# Oxygen interstitials in crystals that contain nitrogen: defect formation energy and density of states near the Fermi level

For 12 oxygen interstitials in crystals that contain nitrogen, defect formation energy and density of states near the Fermi level were calculated with PBEsol using the unnamed plane-wave code. The results are given below.

```
crystal   crystal structure                                                                      defect  defect formation energy (eV)  DOS within 0.4 eV of the Fermi level (states/eV per atom)
Ti6NO2                P-31m                                            O interstitial, cell of 28 atoms                        -4.864                                                       0.62
Ti5Ge3N            P6_3/mcm                                            O interstitial, cell of 37 atoms                        -1.421                                                       0.53
Hf4TiN5              I4/mmm                                            O interstitial, cell of 51 atoms                        -0.253                                                       0.30
Zr2Hf3N5               R-3m                                            O interstitial, cell of 41 atoms                        -0.165                                                       0.28
Zr5HfN6                P2/m                                            O interstitial, cell of 25 atoms                        -0.152                                                       0.28
ZrTiN2               P4/mmm                                            O interstitial, cell of 33 atoms                        -0.036                                                       0.40
Zr3NbN4                Cmmm                                            O interstitial, cell of 33 atoms                         0.053                                                       0.34
HfTi3N4                C2/m                                            O interstitial, cell of 33 atoms                         1.218                                                       0.37
Nb5CN4                 I4/m                                            O interstitial, cell of 31 atoms                         1.309                                                       0.38
ZrTi4N5                I4/m                                            O interstitial, cell of 31 atoms                         1.334                                                       0.38
V5P3N              P6_3/mcm                                            O interstitial, cell of 37 atoms                         2.266                                                       0.81
MoN                P6_3/mmc  O interstitial, −0.8% biaxial strain in the (0001) plane, cell of 33 atoms                         3.083                                                       0.40
```

Sorting the entries by density of states near the Fermi level does not produce any clear trend in defect formation energy. The O interstitial in MoN has the highest defect formation energy, at 3.083 eV. The O interstitial in Ti6NO2 has the lowest, at -4.864 eV. Each defect is neutral, and the reference for its energy is the pure elements with which atoms are exchanged.